### The mean nearest-neighbour distance, formation energy and density of crystals of space group Pmmm that contain arsenic

We calculated the mean nearest-neighbour distance, formation energy and density for 11 crystals of space group Pmmm that contain arsenic with PET-OMAD-S in UPET 0.3.1, and the results are listed below. The mean atomic mass is worked out from the formula, not from the calculations.

| crystal | mean atomic mass (u) | mean nearest-neighbour distance (Å) | formation energy (eV/atom) | density (g/cm³) |
|---|---|---|---|---|
| Tl2Pt10AsP | 176 | 2.5513 | −0.1945 | 18.1 |
| Ta3As5 | 115 | 2.7062 | −0.1247 | 11.5 |
| GaCdPd10As2 | 100 | 2.5537 | −0.4455 | 10.7 |
| LiLaCdSbAs | 91 | 2.8585 | −0.6492 | 6.5 |
| LiLaCdAs2 | 82 | 2.7996 | −0.7372 | 6.4 |
| LiAlPbAs2 | 78 | 2.6336 | −0.0207 | 5.1 |
| Cu3Ag3AsN | 75 | 2.1104 | 0.6757 | 5.8 |
| Sc2ZrAs2Se2 | 70 | 2.6666 | −1.2865 | 5.3 |
| Ca6As2Br3Cl3 | 53 | 2.8636 | −1.9612 | 3.2 |
| Na3Cu3AsN | 44 | 2.2103 | 0.3327 | 2.8 |
| Al2AsP | 40 | 2.5215 | −0.2967 | 3.9 |

- The density runs from 2.8 g/cm³ for Na3Cu3AsN up to 18.1 g/cm³ for Tl2Pt10AsP.
- Crystals with a higher density mostly have a higher mean atomic mass as well.
- Here is one case that does not fit: the density is 5.8 g/cm³ for Cu3Ag3AsN and 5.1 g/cm³ for LiAlPbAs2, while the mean atomic mass is 75 u for Cu3Ag3AsN and 78 u for LiAlPbAs2, so Cu3Ag3AsN has the lower mean atomic mass of the two.
- Although its atoms are heavier, LiAlPbAs2 is less dense than Cu3Ag3AsN. The reason is the volume per atom: 25.487 Å³ for LiAlPbAs2 against 21.689 Å³ for Cu3Ag3AsN. Since density is mean atomic mass over volume per atom, that is all there is to it.